### Table of maximum atomic spin moment and maximum gap near the Fermi level for point defects in crystals that contain fluorine

Below are calculated values of the maximum atomic spin moment and maximum gap near the Fermi level for 14 point defects in crystals that contain fluorine. The method is r2SCAN, and the program is GPAW.

| crystal | crystal structure | defect | max. spin moment of an atom (μB) | max. gap near the Fermi level (eV) |
|---|---|---|---|---|
| Cs3RbF4 | Pm-3m | F vacancy (next to 4 Cs and 2 Rb), cell of 31 atoms | 0.02 | 4.814 |
| RbCdF3 | cubic perovskite | F vacancy, cell of 39 atoms | 0.08 | 2.708 |
| Cs2SiF6 | Fm-3m | Ga-doped, cell of 36 atoms | 0.10 | 7.920 |
| BaClF | P4/nmm | Ba interstitial, cell of 25 atoms | 0.19 | 3.999 |
| K2GeF6 | P-3m1 | F vacancy, cell of 26 atoms | 0.24 | 3.549 |
| H4NF | P6_3mc | C-doped, cell of 36 atoms | 0.27 | 3.013 |
| CsMgF3 | cubic perovskite | 25% In | 0.36 | 3.456 |
| SrF2 | fluorite | S-doped, cell of 24 atoms | 0.45 | 5.116 |
| BaIF | P4/nmm | 12.5% S | 0.46 | 3.296 |
| CaMgF4 | I4_1md | Au-doped, cell of 24 atoms | 0.68 | 2.363 |
| Cs2PtF6 | P-3m1 | 25% Sr | 0.70 | 2.047 |
| CrF3 | R-3c | Ti-doped, cell of 32 atoms | 2.85 | 1.941 |
| CaCrF4 | I4/mcm | F vacancy, cell of 23 atoms | 3.79 | 1.310 |
| MnNiF6 | R-3 | Mn-on-Ni antisite, cell of 32 atoms | 4.09 | 0.536 |

Crystals with a larger maximum atomic spin moment mostly have a smaller maximum gap near the Fermi level. There are exceptions. Compare S-doped SrF2 with the F vacancy in RbCdF3. The maximum atomic spin moment is larger for S-doped SrF2 (0.45 μB) than for the F vacancy in RbCdF3 (0.08 μB). Still, the maximum gap near the Fermi level of S-doped SrF2 is larger, at 5.116 eV against 2.708 eV.